Computed density of states near the Fermi level, change in volume per atom and distance to the site's neighbours for a set of point defects in crystals that contain indium

Listed below are density of states near the Fermi level, change in volume per atom and distance to the site's neighbours for 9 point defects in crystals that contain indium. None of the values is measured, since all come from HSE06 calculations in the unnamed code.

```json
[
  {"crystal": "InNi", "crystal structure": "CsCl type", "defect": "Pb-doped, cell of 32 atoms", "DOS within 0.4 eV of the Fermi level (states/eV per atom)": 0.313, "change in volume (%)": 0.78, "mean distance to neighbours (Å)": 2.71},
  {"crystal": "InPt7", "crystal structure": "Fm-3m", "defect": "Ga-doped, cell of 64 atoms", "DOS within 0.4 eV of the Fermi level (states/eV per atom)": 0.918, "change in volume (%)": -0.46, "mean distance to neighbours (Å)": 2.76},
  {"crystal": "InAs", "crystal structure": "rock salt", "defect": "Si-doped, cell of 32 atoms", "DOS within 0.4 eV of the Fermi level (states/eV per atom)": 0.475, "change in volume (%)": 0.02, "mean distance to neighbours (Å)": 2.85},
  {"crystal": "Nb3In", "crystal structure": "Pm-3n", "defect": "Al-doped, cell of 32 atoms", "DOS within 0.4 eV of the Fermi level (states/eV per atom)": 1.027, "change in volume (%)": -0.75, "mean distance to neighbours (Å)": 2.87},
  {"crystal": "Ti3In3Ir2", "crystal structure": "P-62m", "defect": "Sc-doped, cell of 24 atoms", "DOS within 0.4 eV of the Fermi level (states/eV per atom)": 0.267, "change in volume (%)": 1.31, "mean distance to neighbours (Å)": 2.94},
  {"crystal": "Sc3InN", "crystal structure": "Pm-3m", "defect": "Sn-doped, cell of 35 atoms", "DOS within 0.4 eV of the Fermi level (states/eV per atom)": 0.405, "change in volume (%)": -0.17, "mean distance to neighbours (Å)": 3.15},
  {"crystal": "InTe", "crystal structure": "rock salt", "defect": "Pb-doped, cell of 32 atoms", "DOS within 0.4 eV of the Fermi level (states/eV per atom)": 0.396, "change in volume (%)": 1.03, "mean distance to neighbours (Å)": 3.17},
  {"crystal": "Sc6In2O", "crystal structure": "Fm-3m", "defect": "Cd-doped, cell of 36 atoms", "DOS within 0.4 eV of the Fermi level (states/eV per atom)": 0.822, "change in volume (%)": -0.09, "mean distance to neighbours (Å)": 3.18},
  {"crystal": "La2GaIn", "crystal structure": "P4/mmm", "defect": "Zn-doped, cell of 32 atoms", "DOS within 0.4 eV of the Fermi level (states/eV per atom)": 0.452, "change in volume (%)": 0.15, "mean distance to neighbours (Å)": 3.30}
]
```

In most cases, a higher density of states near the Fermi level goes with a smaller change in volume per atom. One exception concerns Si-doped InAs and Sn-doped Sc3InN. Of the two, Si-doped InAs has the higher density of states near the Fermi level, at 0.475 states/eV per atom compared with 0.405 states/eV per atom. Its change in volume per atom of 0.02 % is nevertheless larger than the -0.17 % found for Sn-doped Sc3InN. Across the table, the density of states near the Fermi level is highest for Al-doped Nb3In and lowest for Sc-doped Ti3In3Ir2. The two values are 1.027 states/eV per atom and 0.267 states/eV per atom.